Mean nearest-neighbour distance and band gap of crystals of space group R-3m that contain oxygen

All mean nearest-neighbour distance and band gap values in the following table come from TPSS calculations in VASP. The table covers 10 crystals of space group R-3m that contain oxygen.

\begin{tabular}{lrr}
\hline
crystal & mean nearest-neighbour distance (Å) & band gap (eV) \\
\hline
KYO2 & 2.436 & 4.234 \\
KLaO2 & 2.571 & 4.042 \\
Y4Hf3SnO14 & 2.123 & 3.614 \\
Zr3Hf2O10 & 2.194 & 3.536 \\
Y4Ti3SnO14 & 2.040 & 3.109 \\
CuScO2 & 1.917 & 2.316 \\
NaCu3O2 & 1.907 & 1.268 \\
AgAu3O2 & 2.092 & 0.839 \\
InCuO2 & 1.940 & 0.319 \\
InAgO2 & 2.120 & 0.268 \\
\hline
\end{tabular}

Of all entries, KYO2 has the largest band gap, at 4.234 eV, and InAgO2 the smallest, at 0.268 eV. On the whole, mean nearest-neighbour distance rises with band gap in this table, though not in every case. Among the exceptions I count CuScO2 and InAgO2. Here the crystal with the larger band gap, CuScO2 (2.316 eV against 0.268 eV), has the smaller mean nearest-neighbour distance (1.917 Å against 2.120 Å).